Results for films with (110) faces: mean nearest-neighbour distance, surface energy and band gap

Below are the mean nearest-neighbour distance, surface energy and band gap of 8 films with (110) faces. All values come from RPBE calculations run in SIESTA 5.4.2.

| crystal | crystal structure | film | mean nearest-neighbour distance (Å) | surface energy (J/m²) | band gap (eV) |
|---|---|---|---|---|---|
| Sn4PbTe5(110) | I4/mmm | 12.9 Å | 3.07 | 0.053 | 0.757 |
| TiO2(110) | rutile | 13.1 Å | 1.88 | 0.225 | 2.058 |
| KNaAu2(110) | P4/mmm | 10.7 Å | 3.16 | 0.257 | 0.000 |
| SrHg(110) | CsCl type | 11.4 Å | 3.34 | 0.697 | 0.000 |
| BSb(110) | zinc blende | 3.7 Å | 2.23 | 0.778 | 0.907 |
| AgAu(110) | P4/mmm | 10.3 Å | 2.94 | 0.874 | 0.000 |
| CrAu4(110) | I4/m | 13.8 Å | 2.88 | 1.093 | 0.000 |
| AlN(110) | zinc blende | 7.8 Å | 1.86 | 2.279 | 2.393 |

The largest and smallest values of mean nearest-neighbour distance are found for SrHg(110) (3.34 Å) and AlN(110) (1.86 Å) respectively. The band gap mostly decreases as the mean nearest-neighbour distance increases, with some exceptions. The tendency does not hold for Sn4PbTe5(110) and CrAu4(110). Although Sn4PbTe5(110) has a larger mean nearest-neighbour distance (3.07 Å against 2.88 Å), its band gap is larger (0.757 eV against 0.000 eV).